# Crystals of two elements: maximum zone-centre phonon frequency without LO shift, volume per atom and formation energy

Here we compare maximum zone-centre phonon frequency without LO shift, volume per atom and formation energy for 19 crystals of two elements. The values come from calculations with PET-OMAD-S, run in UPET 0.3.1. Mean atomic mass needs no calculation. The formula alone gives it.

```
crystal              mean atomic mass (u)  max. phonon at Γ, no LO shift (cm⁻¹)  volume per atom (Å³)  formation energy (eV/atom)
LaAs (rock salt)                    106.9                                 109.6                 28.91                      −1.387
PtSi (Pnma)                         111.6                                 415.2                 14.87                      −0.737
MoN (P6_3/mmc)                       55.0                                 618.1                  9.81                      −0.614
GaN (P4_2/mnm)                       41.9                                 715.6                 11.91                      −0.553
Sr2Si (Pnma)                         67.8                                 247.7                 31.92                      −0.399
In4Se3 (R-3m)                        99.5                                 133.9                 25.28                      −0.384
NaPt2 (cubic Laves)                 137.7                                 250.5                 17.42                      −0.281
Ta2Be (I4/mcm)                      123.6                                 566.1                 14.46                      −0.153
Hf2Cd (I4/mmm)                      156.5                                 140.8                 20.95                      −0.108
TiMo (Cmmm)                          71.9                                 235.4                 15.37                      −0.093
CdAg (CsCl type)                    110.1                                 137.7                 18.10                      −0.075
GaSb (R-3m)                          95.7                                 238.3                 28.77                      −0.053
GaCu7 (P2/m)                         64.3                                 248.9                 11.72                      −0.037
NbW (CsCl type)                     138.4                                 234.2                 16.53                      −0.019
Nb7V (P2/m)                          87.7                                 198.4                 17.01                       0.029
V2In (I4/mmm)                        72.2                                 277.4                 15.56                       0.046
ZrTa (P-3m1)                        136.1                                 174.3                 19.89                       0.197
AgW2 (Fmmm)                         158.5                                 182.4                 15.97                       0.384
Re2Pb (I4/mmm)                      193.2                                 203.1                 18.02                       0.599
```

At the top of the range is Sr2Si, with the largest volume per atom: 31.92 Å³. At the bottom is MoN, with 9.81 Å³. Look at volume per atom and maximum zone-centre phonon frequency without LO shift side by side. A larger volume per atom usually comes with a lower maximum zone-centre phonon frequency without LO shift. Sr2Si goes against this. Its volume per atom is larger than that of CdAg, 31.92 Å³ against 18.10 Å³. Yet its maximum zone-centre phonon frequency without LO shift is higher: 247.7 cm⁻¹ against 137.7 cm⁻¹. Compare GaN with GaCu7. Their volume per atom values, 11.91 Å³ and 11.72 Å³, nearly match. Their maximum zone-centre phonon frequency without LO shift values, 715.6 cm⁻¹ and 248.9 cm⁻¹, clearly do not.